For each of 11 crystals that contain nitrogen, the table gives the bulk modulus, shear modulus and formation energy as calculated with PBE in the unnamed code.

```
crystal       structure  bulk modulus (GPa)  shear modulus (GPa)  formation energy (eV/atom)
HfTi2N3          P2_1/m                 259                166.7                     -1.6753
Ta2NbN3             R32                 330                232.1                     -1.1347
TaVN2              Imm2                 326                235.4                     -1.1147
Y3In2N5            R-3m                 157                 81.7                     -0.8920
Sc3Ga2InN6         C2/m                 184                120.6                     -0.8024
NbN         zinc blende                 227                 28.6                     -0.7154
Mg4Si3SnN8         P3m1                 137                 71.9                     -0.6529
Al3In2N5           R-3m                 208                133.1                     -0.4366
AlIn2N3          Cmc2_1                 142                 67.8                     -0.3261
Ge2SiN4              Cc                 205                113.5                     -0.2708
GeSnN2             R-3m                 140                 67.7                      0.6153
```

The formation energy and the bulk modulus tend to move in opposite directions in this set. The tendency does not hold for Al3In2N5 and Y3In2N5. With -0.4366 eV/atom against -0.8920 eV/atom, Al3In2N5 has the higher formation energy, but its bulk modulus, 208 GPa, is higher than that of Y3In2N5, 157 GPa. Comparing Ge2SiN4 with Mg4Si3SnN8 gives another exception, since for Ge2SiN4 a higher formation energy (-0.2708 eV/atom against -0.6529 eV/atom) comes together with a bulk modulus that is higher (205 GPa against 137 GPa).